# Table: maximum shift of a host atom and maximum gap near the Fermi level of point defects in crystals that contain germanium

This table holds maximum shift of a host atom and maximum gap near the Fermi level of 14 point defects in crystals that contain germanium, each computed with LDA using GPAW 26.7.0.

| crystal | crystal structure | defect | max. shift of a host atom (Å) | max. gap near the Fermi level (eV) |
|---|---|---|---|---|
| SiGeO4 | P2_1 | Ge-on-Si antisite, cell of 24 atoms | 0.150 | 3.81 |
| Si5GeN8 | Pm | Si vacancy (site 3 of 5), cell of 27 atoms | 0.825 | 3.47 |
| Si2GeN4 | Pm | N vacancy (site 4 of 8), cell of 27 atoms | 0.152 | 1.53 |
| SiGeSn2O8 | Immm | Ge-on-Sn antisite, cell of 24 atoms | 0.107 | 1.46 |
| SiGe | zinc blende | H interstitial, cell of 33 atoms | 0.494 | 0.38 |
| Si5Ge | C2/m | Li interstitial, cell of 25 atoms | 0.089 | 0.47 |
| GeO2 | P3_221 | Ge interstitial, cell of 28 atoms | 1.415 | 1.71 |
| Si3Ge | C2/m | H interstitial, cell of 33 atoms | 0.446 | 0.25 |
| Si3Ge3N8 | R3 | N vacancy (next to 2 Ge and 1 Si), cell of 27 atoms | 0.297 | 1.11 |
| Si7Ge | R3m | Li interstitial, +1% biaxial strain in the (0001) plane, cell of 33 atoms | 0.094 | 0.34 |
| SiGe5N8 | Pm | H interstitial, cell of 29 atoms | 0.373 | 2.46 |
| Si5Ge3 | Amm2 | Ge interstitial, cell of 33 atoms | 0.160 | 0.38 |
| SiGeSe2S2 | C2 | S-on-Se antisite, cell of 30 atoms | 0.074 | 1.47 |
| GeC7 | P-43m | Li interstitial, cell of 33 atoms | 0.116 | 2.20 |

The maximum shift of a host atom spans 0.074 Å (the S-on-Se antisite in SiGeSe2S2) to 1.415 Å (the Ge interstitial in GeO2). This table shows no consistent relation between the maximum gap near the Fermi level and the maximum shift of a host atom.